This table gives the transverse speed of sound, elastic constant C12, density and Poisson's ratio of 9 crystals that contain sulfur as calculated with PET-OMAD-S in UPET.

<table>
<tr><th>crystal</th><th>structure</th><th>transverse speed of sound (km/s)</th><th>C12 (GPa)</th><th>density (g/cm³)</th><th>Poisson's ratio</th></tr>
<tr><td>Ga2S3</td><td>R-3c</td><td>2.574</td><td>79.2</td><td>4.349</td><td>0.356</td></tr>
<tr><td>HgPb2TeS2</td><td>P3m1</td><td>0.875</td><td>48.9</td><td>7.411</td><td>0.389</td></tr>
<tr><td>SnPbSeS</td><td>P3m1</td><td>1.692</td><td>21.4</td><td>6.829</td><td>0.234</td></tr>
<tr><td>Zn6Te2SeS3</td><td>P31m</td><td>2.340</td><td>45.0</td><td>5.052</td><td>0.304</td></tr>
<tr><td>Cd2HgTeS2</td><td>P3m1</td><td>1.488</td><td>40.2</td><td>6.145</td><td>0.378</td></tr>
<tr><td>Cu2HgSiS4</td><td>I-42m</td><td>2.271</td><td>73.2</td><td>5.360</td><td>0.347</td></tr>
<tr><td>Cd8Te3SeS4</td><td>P3m1</td><td>1.529</td><td>40.8</td><td>5.422</td><td>0.382</td></tr>
<tr><td>Be5CdTe3S3</td><td>P3m1</td><td>2.669</td><td>36.9</td><td>4.523</td><td>0.287</td></tr>
<tr><td>LaS</td><td>rock salt</td><td>2.259</td><td>52.2</td><td>5.748</td><td>0.368</td></tr>
</table>

The density spans from 4.349 g/cm³ for Ga2S3 to 7.411 g/cm³ for HgPb2TeS2. The density and the transverse speed of sound move mostly in opposite directions: a higher density usually goes with a lower transverse speed of sound.

Compare SnPbSeS with Cd2HgTeS2: although SnPbSeS has the higher density, 6.829 g/cm³ as opposed to 6.145 g/cm³, its transverse speed of sound (1.692 km/s) is higher than that of Cd2HgTeS2 (1.488 km/s). A mean density of 6.305 g/cm³ is found for the 3 crystals that contain mercury, compared with 5.321 g/cm³ for all others.